## Surface energy and work function computed for films that contain strontium

Calculated surface energy and work function of 11 films that contain strontium (PBE, Quantum ESPRESSO).

| crystal | crystal structure | film | surface energy (J/m²) | work function (eV) |
|---|---|---|---|---|
| Sr2PdO3(100) | Immm | 7.2 Å | 1.070 | 2.5 |
| Ba3SrBi2(100) | Immm | 8.0 Å | 0.400 | 2.6 |
| SrMg2(10-10) | P6_3/mmc | 5.6 Å | 0.537 | 2.7 |
| SrLaBi(100) | I4/mmm | 9.8 Å | 0.608 | 2.8 |
| SrHg(110) | CsCl type | 8.5 Å | 0.505 | 2.8 |
| SrHfZn2(110) | P4/mmm | 9.8 Å | 0.748 | 2.8 |
| SrAg2(110) | Imma | 10.3 Å | 0.697 | 3.2 |
| Sr2CuO3(100) | Immm | 5.3 Å | 1.480 | 3.4 |
| SrGe2(11-20) | CdI2 type | 10.5 Å | 0.584 | 3.6 |
| SrPtAs(11-20) | P6_3/mmc | 8.6 Å | 0.854 | 3.6 |
| SrIn2SbP(11-20) | P6_3mc | 6.6 Å | 0.578 | 4.0 |

Of all entries, SrIn2SbP(11-20) has the largest work function and Sr2PdO3(100) the smallest work function, at 4.0 eV and 2.5 eV. No clear link between work function and surface energy appears in these data.